### Calculated formation energy and net spin moment per atom for crystals of space group Pmmm

Here are 13 crystals of space group Pmmm. The columns show formation energy and net spin moment per atom. These are calculated values. The method is PBEsol, and the program is VASP 6.6.1. The atomic mass column needs no calculation. The formula fixes it.

| crystal | formation energy (eV/atom) | mean atomic mass (u) | net moment per atom (μB) |
|---|---|---|---|
| HfTi2VO8 | −3.03 | 37.8 | 0.083 |
| TiNb2MoO8 | −2.58 | 38.1 | 0.072 |
| CdFePb2O4 | −0.92 | 80.8 | 0.388 |
| MnGe3S4 | −0.30 | 50.1 | 0.623 |
| NbCoNiRu | −0.22 | 77.9 | 0.214 |
| Ta2NbCr3C6 | −0.19 | 56.9 | 0.470 |
| Mn2Ni5Pd | −0.08 | 63.7 | 1.151 |
| MnFe2Ni5 | −0.02 | 57.5 | 1.429 |
| MnCoPd2 | −0.02 | 81.7 | 0.000 |
| MnFe2Ni4Pd | −0.01 | 63.5 | 1.496 |
| FeCo2Pd | 0.07 | 70.0 | 1.576 |
| FeCoAuPd | 0.07 | 104.5 | 1.274 |
| InFe3Co2Ir2 | 0.08 | 98.1 | 1.613 |

Compare the net spin moment per atom with the formation energy. Crystals with a larger net spin moment per atom mostly have a higher formation energy too. This is a tendency, not a rule. MnGe3S4 and MnCoPd2 break this trend. MnGe3S4 has the larger net spin moment per atom of the two, 0.623 μB against 0.000 μB. Yet its formation energy is lower: −0.30 eV/atom against −0.02 eV/atom. Consider the crystals that contain iron. There are 6 of them. On average their net spin moment per atom is 1.296 μB, against 0.373 μB for the others. Keep one limit in mind. The calculations do not show which crystals can be made. Some exist only in theory.